Here are 7 lead-doped crystals that contain silicon with their change in volume per atom, distance to the site's neighbours and gap between filled and empty levels. Every value comes from an r2SCAN calculation run in VASP.

| crystal | crystal structure | defect | change in volume (%) | mean distance to neighbours (Å) | gap between filled and empty levels (eV) |
|---|---|---|---|---|---|
| Al2SiO5 | P-1 | Pb-doped, cell of 32 atoms | 8.47 | 2.24 | 0.00 |
| Si | diamond | Pb-doped, cell of 54 atoms | 1.38 | 2.56 | 0.69 |
| SiSn6O8 | F-43m | Pb-doped, cell of 30 atoms | 0.56 | 2.23 | 1.60 |
| SrSi2 | P4_132 | Pb-doped, cell of 24 atoms | 3.67 | 2.70 | 0.00 |
| Si6GeC5 | P31m | Pb-doped, cell of 36 atoms | 3.00 | 2.26 | 1.52 |
| Si4GeSnC4 | I-4 | Pb-doped, cell of 40 atoms | 1.85 | 2.43 | 0.97 |
| HfSiO4 | I4_1/amd | Pb-doped, cell of 36 atoms | 1.38 | 2.25 | 2.33 |

Look down the table and a trend appears: crystals whose change in volume per atom is larger usually have a gap between filled and empty levels that is smaller. Pb-doped Si6GeC5 and Pb-doped Si go against this trend. Pb-doped Si6GeC5 has the larger change in volume per atom (3.00 % against 1.38 %), yet its gap between filled and empty levels is larger, at 1.52 eV against 0.69 eV.